# Mean nearest-neighbour distance and minimum direct gap of single layers that contain selenium

What this table holds is the mean nearest-neighbour distance and minimum direct gap of 14 single layers that contain selenium. None of it is measured: every value comes from r2SCAN calculations run in GPAW.

| crystal | mean nearest-neighbour distance (Å) | minimum direct gap (eV) |
|---|---|---|
| Ga3Se2S | 2.413 | 2.6 |
| Al4Se3S | 2.402 | 2.4 |
| Al3TeSeS | 2.425 | 2.2 |
| Al6Te3SeS2 | 2.456 | 2.0 |
| Pt2Se3S | 2.455 | 1.8 |
| ScInTeSe2 | 2.759 | 1.7 |
| Bi2Se3 | 2.903 | 1.5 |
| ScGeBiSe4 | 2.761 | 1.4 |
| PtSnSe3S | 2.498 | 1.3 |
| SnPbTeSe | 2.834 | 1.1 |
| InSbTe2Se | 2.928 | 1.0 |
| HfPtTe2Se2 | 2.608 | 0.8 |
| SbAsTe2Se | 2.857 | 0.7 |
| TiPtTe2Se2 | 2.545 | 0.4 |

Of all the crystals here, the mean nearest-neighbour distance is largest for InSbTe2Se (2.928 Å) and smallest for Al4Se3S (2.402 Å). If you sort by minimum direct gap, the mean nearest-neighbour distances tend to drop as you go, so a larger minimum direct gap mostly goes with a smaller mean nearest-neighbour distance. An exception is Bi2Se3: its minimum direct gap is larger than that of TiPtTe2Se2 (1.5 eV against 0.4 eV), yet its mean nearest-neighbour distance is larger (2.903 Å against 2.545 Å). Another exception shows up when you put ScInTeSe2 next to PtSnSe3S. The minimum direct gap of ScInTeSe2 is larger, 1.7 eV to 1.3 eV, while its mean nearest-neighbour distance is larger, 2.759 Å to 2.498 Å.